### Crystals of space group C2/m: minimum direct gaps

Calculated values of the minimum direct gaps for 6 crystals of space group C2/m are collected in the table. The calculations used r2SCAN in the unnamed plane-wave code. Before these calculations, the structures had been relaxed with another method, PBE. The mean atomic mass follows from the chemical formula alone and did not need any calculation.

```
crystal	minimum direct gap (eV)	mean atomic mass (u)
MgGeO3	3.395	28.99
RbKLa2S4	3.129	66.33
V2Cd2O7	3.029	39.88
Sc3Al2N5	1.965	25.89
Zr2PtSnS8	0.935	62.73
ZnCd3O4	0.192	58.33
```

For these crystals, the minimum direct gap does not follow the mean atomic mass in any clear way. Of all the crystals listed, MgGeO3 has the largest minimum direct gap (3.395 eV) and ZnCd3O4 the smallest (0.192 eV).